### Calculated values of shear modulus, mean nearest-neighbour distance and elastic constant C44 for crystals that contain chlorine

The following table reports calculated shear modulus, mean nearest-neighbour distance and elastic constant C44 for 13 crystals that contain chlorine, obtained with MACE-MPA-0 in MACE.

| crystal | structure | shear modulus (GPa) | mean nearest-neighbour distance (Å) | C44 (GPa) |
|---|---|---|---|---|
| CsRbCl2O6 | R3m | 6.5 | 1.8349 | 8.43 |
| ZnCl2 | I-42d | 4.7 | 2.3060 | 6.60 |
| Na3CuCl4 | P-43m | 4.7 | 2.5092 | 6.94 |
| ZnPbCl6 | R-3 | 11.8 | 2.5171 | 13.83 |
| Li6CuCl8 | Fm-3m | 11.0 | 2.5230 | 19.39 |
| Li6ZnCl8 | Fm-3m | 17.5 | 2.5406 | 21.21 |
| Li6CdCl8 | Fm-3m | 17.9 | 2.6163 | 21.77 |
| Li6HgCl8 | Fm-3m | 17.3 | 2.6290 | 21.61 |
| K3PCl6 | Fm-3m | 4.8 | 2.7526 | 1.41 |
| LiAgBrCl | P4/mmm | 10.1 | 2.8050 | 10.55 |
| Na3BrCl2 | P-6m2 | 7.7 | 2.9092 | 2.85 |
| CsCaI2Cl | P4/mmm | 9.0 | 3.1730 | 7.07 |
| K2BrCl | P4/mmm | 7.7 | 3.3860 | 3.28 |

A higher shear modulus is, for most of the crystals, accompanied by a higher elastic constant C44. Comparing Na3BrCl2 and Na3CuCl4 shows a deviation from this behaviour, since Na3BrCl2 combines a higher shear modulus (7.7 GPa against 4.7 GPa) with an elastic constant C44 that is lower (2.85 GPa against 6.94 GPa). The mean shear modulus is 14.8 GPa among the 5 crystals that contain lithium and 7.1 GPa among the remaining ones.